**Elastic constant C44, lattice parameter a and elastic constant C11 of crystals with the zinc-blende structure**

The table lists elastic constant C44, lattice parameter a and elastic constant C11 for 19 crystals with the zinc-blende structure, calculated with MACE-MPA-0 in MACE.

```
crystal  C44 (GPa)  a (Å)  C11 (GPa)
BN             354   3.64        682
AlN            164   4.41        299
CuO             32   4.53        138
GaN            150   4.54        222
GeC            152   4.62        281
ZnO             65   4.63        158
MoC             24   4.67        161
InN             68   5.06        147
ZrC             64   5.07        218
CuCl            13   5.43         44
ZnS             47   5.45         93
AlP             63   5.49        131
GaP             51   5.51        121
SiGe            54   5.58        115
AlAs            49   5.72        115
GaAs            46   5.74         92
CuBr            16   5.75         49
CdSe            19   6.23         48
CdTe            18   6.65         42
```

Elastic constant C44 and elastic constant C11 tend to rise together. The trend does not hold for SiGe and MoC. SiGe has the higher elastic constant C44, 54 GPa against 24 GPa, but its elastic constant C11 is lower, 115 GPa against 161 GPa. Mean elastic constant C44: 184 GPa for the 4 crystals that contain nitrogen, 48 GPa for the rest. The elastic constant C44 ranges from 13 GPa for CuCl to 354 GPa for BN.